Results for films that contain tantalum: surface energy, work function and mean nearest-neighbour distance

Calculations with PBEsol in VASP give the surface energy, work function and mean nearest-neighbour distance of 10 films that contain tantalum. The table collects the results.

```
crystal,crystal structure,film,surface energy (J/m²),work function (eV),mean nearest-neighbour distance (Å)
Ta2W2Mo(010),Fmm2,9.1 Å,3.034,4.83,2.713
Ta3Mo2(010),Fmmm,6.9 Å,2.849,4.83,2.725
TaNb3As2P2(010),Cm,6.8 Å,2.680,4.72,2.471
TaW2Mo(001),C2/c,4.5 Å,3.207,4.65,2.603
TaMo2(001),Cmcm,4.5 Å,3.012,4.52,2.602
Ta3CN2(010),Amm2,4.6 Å,3.559,4.36,2.015
Ta2WMoSi8(010),Cmm2,12.0 Å,2.416,4.33,2.544
TaCu(10-10),R-3m,4.0 Å,2.217,4.26,2.551
Ta2VC3(010),Immm,6.5 Å,1.686,3.73,2.096
LiTaO2(11-20),P6_3/mmc,5.8 Å,2.390,3.13,1.956
```

Of all entries, Ta3Mo2(010) has the largest mean nearest-neighbour distance (2.725 Å). At the other end stands LiTaO2(11-20), with 1.956 Å. On the whole, the mean nearest-neighbour distance is larger where the work function is larger. This is a tendency, not a law. Compare TaNb3As2P2(010) and TaMo2(001). The work function of TaNb3As2P2(010) is larger, at 4.72 eV against 4.52 eV. Yet its mean nearest-neighbour distance is smaller: 2.471 Å against 2.602 Å. A similar work function does not imply a similar mean nearest-neighbour distance. For Ta3CN2(010) the values are 4.36 eV and 2.015 Å. For Ta2WMoSi8(010) they are 4.33 eV and 2.544 Å.